None of the numbers in this table were measured. They are the mean nearest-neighbour distance and work function of 13 films with (100) faces that contain silicon, computed with PBEsol in VASP.

| crystal | crystal structure | film | mean nearest-neighbour distance (Å) | work function (eV) |
|---|---|---|---|---|
| BaSi(100) | Cmcm | 9.9 Å | 2.85 | 2.691 |
| Ti2TaSi3(100) | – | 11 Å, Ta at the surface | 2.62 | 3.981 |
| Ti2SiGe3(100) | C2 | 8.6 Å | 2.57 | 4.274 |
| ZrCuSiAs(100) | P4/nmm | 9.1 Å | 2.51 | 4.559 |
| LaMnRuSi2(100) | I-4m2 | 6.1 Å | 2.51 | 3.875 |
| GdNiSi(100) | P4/nmm | 6.0 Å | 2.46 | 3.231 |
| Pt2SiSn(100) | Pmn2_1 | 7.2 Å | 2.43 | 4.682 |
| Ni4SiGe(100) | Pmn2_1 | 3.7 Å | 2.36 | 4.827 |
| TiNiSi(100) | Pnma | 6.1 Å | 2.33 | 4.660 |
| Co2SiGe(100) | P2_1 | 8.9 Å | 2.31 | 4.588 |
| NiPtSi2(100) | Pmn2_1 | 10.5 Å | 2.31 | 4.955 |
| NiIrSi2(100) | Pmn2_1 | 6.9 Å | 2.29 | 4.968 |
| Si9C(100) | Imm2 | 5.5 Å | 2.12 | 4.380 |

Of all the crystals in the table, NiIrSi2(100) has the largest work function, at 4.968 eV, and BaSi(100) has the smallest, at 2.691 eV. There is a general tendency in the table for a larger mean nearest-neighbour distance to go along with a smaller work function. The tendency does not hold everywhere. Compared with Si9C(100), Ni4SiGe(100) has a larger mean nearest-neighbour distance (2.36 Å against 2.12 Å) but a larger work function (4.827 eV against 4.380 eV).